The values in this table are Fermi velocity, volume per atom and density of states near the Fermi level for 10 crystals that contain nickel, calculated in GPAW 26.7.0 at the WC level. Keep in mind that the average atomic mass is simply worked out from the formula and involves no calculation of the crystal.

```
crystal	structure	mean Fermi velocity (×10⁵ m/s)	volume per atom (Å³)	mean atomic mass (u)	DOS within 0.2 eV of the Fermi level (states/eV per atom)
Zr2NiAg	P4/mmm	3.83	17.467	87.25	1.126
Zr2NiPt	P4/mmm	3.96	17.125	109.06	1.117
Ti2NiW	P4/mmm	3.30	14.436	84.57	0.913
FeNiAu2	P4/mmm	3.91	14.308	127.12	0.718
MnNi2Sb	Heusler	4.61	13.342	73.52	0.545
Ni3Sn	Fm-3m	4.75	12.544	73.70	0.684
NiRu	P4/mmm	3.70	12.008	79.88	1.377
MnGaNi2	Heusler	4.12	11.779	60.51	0.684
NiSi	Pmmn	5.79	11.438	43.39	0.279
FeNi	CsCl type	2.63	11.205	57.27	1.586
```

- If you compare densities of states near the Fermi level and Fermi velocities, the crystals with the higher densities of states near the Fermi level mostly have the lower Fermi velocities.
- The trend does not hold everywhere. Zr2NiAg has a higher density of states near the Fermi level than Ti2NiW (1.126 states/eV per atom vs. 0.913 states/eV per atom), and still its Fermi velocity (3.83 ×10⁵ m/s) is higher than that of Ti2NiW (3.30 ×10⁵ m/s).
- The highest Fermi velocity in the table belongs to NiSi (5.79 ×10⁵ m/s), and the lowest to FeNi (2.63 ×10⁵ m/s).